For 11 bromine-doped crystals, the change in volume per atom, distance to the site's neighbours and substitution energy were calculated with PET-MAD-S 1.6 using UPET. The results are tabulated below.

| crystal | crystal structure | defect | change in volume (%) | mean distance to neighbours (Å) | substitution energy (eV) |
|---|---|---|---|---|---|
| SnTe | rock salt | Br-doped, cell of 32 atoms | 0.5 | 3.2872 | −0.3 |
| CuCl | zinc blende | Br-doped, cell of 32 atoms | 1.1 | 2.4511 | 0.3 |
| CdTe | wurtzite | Br-doped, cell of 36 atoms | 0.1 | 3.0030 | −0.3 |
| Cd3SeS2 | P3m1 | Br-doped, cell of 36 atoms | 0.9 | 2.9043 | 0.0 |
| Zn6SeS5 | P3m1 | Br-doped, cell of 36 atoms | 1.9 | 2.6577 | 1.0 |
| Zn3Hg3Se2S4 | P3m1 | Br-doped, cell of 36 atoms | 1.0 | 2.9445 | −0.4 |
| Cu3SbSe4 | I-42m | Br-doped, cell of 32 atoms | 0.6 | 2.6877 | −0.3 |
| Mo6SnS8 | R-3 | Br-doped, cell of 30 atoms | 1.4 | 2.5827 | 0.2 |
| Cd3Hg3Se5S | P3m1 | Br-doped, cell of 36 atoms | 0.8 | 2.9344 | −0.3 |
| PdTe | NiAs type | Br-doped, cell of 32 atoms | 0.0 | 2.9298 | 0.1 |
| In2CuAsSe2 | I-4m2 | Br-doped, cell of 30 atoms | 1.6 | 2.8864 | 0.2 |

Of all entries, Br-doped Zn6SeS5 gave the highest substitution energy (1.0 eV) and Br-doped Zn3Hg3Se2S4 the lowest (−0.4 eV). The distance to the site's neighbours mostly fell as the substitution energy rose across the table. An exception appeared between Br-doped PdTe and Br-doped Cu3SbSe4. The substitution energy was 0.1 eV for Br-doped PdTe and −0.3 eV for Br-doped Cu3SbSe4, but the distance to the site's neighbours was 2.9298 Å and 2.6877 Å, so the distance to the site's neighbours of Br-doped PdTe was larger.

The defect energies assumed neutral defects and exchange of atoms with the pure elements.